Computed Young's modulus, band gap and density for a set of crystals of space group Cm

Calculations with PBEsol in the unnamed plane-wave code gave the Young's modulus, band gap and density of 10 crystals of space group Cm, which the table reports.

```
crystal        Young's modulus (GPa)  band gap (eV)  density (g/cm³)
ZnBe2CdSe4                     83.67            1.8            5.150
AlGa3SbAs2P                   100.93            0.4            4.775
ZnAg2SnSe3S                    45.38            0.0            5.618
In6SbAs4P                      64.70            0.0            5.504
Al2Ga3InAs4N2                 122.79            0.7            5.211
MgZn4S2O3                      95.71            0.8            4.570
Sc3AlBN5                      243.18            0.7            3.903
Zn2SeS                         82.69            1.6            4.844
AlGa4InAs6                     97.88            0.5            5.116
Y2Al3SiSn                     134.61            0.0            4.711
```

Ordering the crystals by density shows that the Young's modulus is generally lower where the density is higher. Compared with MgZn4S2O3, Al2Ga3InAs4N2 has a higher density (5.211 g/cm³ against 4.570 g/cm³) but a Young's modulus that is higher (122.79 GPa against 95.71 GPa). This pair runs against the tendency.